The table lists the band gap, shear modulus and density of 7 crystals of space group I4mm, calculated with PBEsol in Quantum ESPRESSO 7.5.

| crystal | band gap (eV) | shear modulus (GPa) | density (g/cm³) |
|---|---|---|---|
| AlInO2 | 2.301 | 37 | 4.8 |
| Ca4SbAsO | 1.041 | 37 | 3.7 |
| VSiGe | 0.000 | 127 | 6.3 |
| ScAlGaN3 | 0.728 | 157 | 5.2 |
| WSiGe | 0.000 | 168 | 11.2 |
| ZrHf2C2N | 0.000 | 199 | 11.1 |
| Ti2NbCN2 | 0.000 | 200 | 6.4 |

VSiGe and Ti2NbCN2 have nearly the same density (6.3 g/cm³ and 6.4 g/cm³), but clearly different values of the shear modulus (127 GPa and 200 GPa). Crystals with a higher density tend to have a higher shear modulus as well. Against this tendency, the shear modulus of WSiGe (168 GPa) is lower than that of Ti2NbCN2 (200 GPa), even though the density of WSiGe (11.2 g/cm³) is higher than that of Ti2NbCN2 (6.4 g/cm³).